**Crystals that contain tin: mean nearest-neighbour distance and density**

Below, 12 crystals that contain tin are compared by their mean nearest-neighbour distance and density. Every entry is a calculated result, obtained with PBEsol in VASP 6.6.1.

```
crystal	mean nearest-neighbour distance (Å)	density (g/cm³)
Si2Ge3Sn (Imm2)	2.43	4.652
CuAgHgSnSe4 (Aem2)	2.49	6.460
Cu3AuSn4 (P-6m2)	2.60	9.268
Cs2SnAs2 (Ibam)	3.08	4.545
SnAsPS6 (R3)	2.31	3.885
HfSn3O8 (C2/m)	2.07	7.474
CdCu2SnTe4 (Ama2)	2.62	6.123
BeSnAs2 (I-42d)	2.35	5.245
SnSb (P4/mmm)	3.04	7.056
In2CuSn (Heusler)	3.06	7.716
Ge2Sn2Se3S5 (Cm)	2.48	4.830
Ge2SnTe3 (P4/mmm)	2.98	6.467
```

There is no discernible relation between the mean nearest-neighbour distance and the density in these data. Among the 3 entries that contain arsenic, the mean density is 4.558 g/cm³. Among the other entries, it is 6.672 g/cm³.